**Formation energy, volume per atom and Fermi velocity of crystals of three elements**

The table lists the formation energy, volume per atom and Fermi velocity of 14 crystals of three elements. The values were calculated with PBE in GPAW 26.7.0.

\begin{tabular}{lrrrr}
\hline
crystal & structure & formation energy (eV/atom) & volume per atom (Å³) & mean Fermi velocity (×10⁵ m/s) \\
\hline
In2SeN & R-3m & 0.1204 & 18.6 & 9.4 \\
GaAgSi & half-Heusler & 0.1678 & 19.1 & 9.3 \\
BSi2N & Pmm2 & 0.0524 & 11.1 & 8.1 \\
ZrAlN2 & P-3m1 & -1.1202 & 10.6 & 6.9 \\
NbMoN2 & P-3m1 & -0.7304 & 10.4 & 5.9 \\
LiMgSb & half-Heusler & -0.3699 & 21.6 & 5.8 \\
TiTaGe2 & Amm2 & -0.2966 & 16.7 & 5.8 \\
HfTiGe2 & R-3m & -0.5163 & 18.8 & 3.9 \\
Ta2AsP & P-6m2 & -0.7489 & 16.8 & 3.8 \\
TiVCu2 & Pmm2 & 0.1353 & 13.6 & 3.2 \\
TiMoSi & P3m1 & -0.0638 & 16.1 & 3.0 \\
Ti2CoMo & P2/m & -0.0844 & 14.5 & 2.9 \\
Co2NiRh & Pmm2 & 0.0238 & 11.9 & 2.7 \\
TiMoC & P3m1 & -0.4938 & 12.6 & 2.0 \\
\hline
\end{tabular}

The Fermi velocity does not follow the volume per atom in any clear way here. With a volume per atom of 19.1 Å³, GaAgSi is close to HfTiGe2 at 18.8 Å³. Yet the Fermi velocity of GaAgSi is 9.3 ×10⁵ m/s, against 3.9 ×10⁵ m/s for HfTiGe2.

With PBE, volumes are usually a little too large. As a result, densities are a little too low.